**Calculated minimum direct gap and volume per atom of crystals that contain lithium**

For 8 crystals that contain lithium, the minimum direct gap and volume per atom given below were calculated with PBEsol, using VASP.

| crystal | minimum direct gap (eV) | volume per atom (Å³) |
|---|---|---|
| LiN3 (R-3m) | 4.12 | 10.9 |
| LiNbO3 (Amm2) | 3.27 | 12.3 |
| Li4TeO5 (P-1) | 3.04 | 9.2 |
| LiMg14BiO16 (P4/mmm) | 2.40 | 9.9 |
| LiZn3SbO6 (R-3c) | 1.53 | 11.6 |
| Li2TiN2 (P-3m1) | 1.49 | 8.7 |
| LiNbS3 (R-3) | 1.07 | 18.9 |
| LiTiCrO4 (Imma) | 1.03 | 10.0 |

For these crystals, the volume per atom and the minimum direct gap appear unrelated. The volume per atom of LiMg14BiO16 (9.9 Å³) is close to that of LiTiCrO4 (10.0 Å³). Their minimum direct gap, however, differs clearly, at 2.40 eV and 1.03 eV.